Reading a table of shear modulus and elastic constant C44 for crystals that contain phosphorus

We calculated the shear modulus and elastic constant C44 of 10 crystals that contain phosphorus with PET-OMat-S, running the calculations in UPET 0.3.1. The table gathers the results. The mean atomic mass in the table is not a result of the calculations. It follows directly from the chemical formula.

```
crystal     structure  mean atomic mass (u)  shear modulus (GPa)  C44 (GPa)
Mn2PI           P-6m2                    67                 14.6       4.65
In2SbP          P-4m2                    96                 23.9      30.43
Al5Sb2As2P        R3m                    56                 34.0      30.79
Al4SbAsP2         R3m                    46                 36.2      32.32
Ga4SbP3        P6_3mc                    62                 41.2      34.63
Al4As3P          P3m1                    45                 41.4      35.00
Al3P2N           P3m1                    26                 45.1      42.67
Al2BAsP2        I-4m2                    34                 52.4      59.60
Fe2Ni2AsP        R-3m                    56                 63.1      74.96
Ta2NbP3         P-3m1                    91                 72.3     116.95
```

Sort the crystals by shear modulus and then by elastic constant C44, and you get exactly the same order both times. Scanning the elastic constant C44 column, you will find the largest value for Ta2NbP3, at 116.95 GPa, and the smallest for Mn2PI, at 4.65 GPa.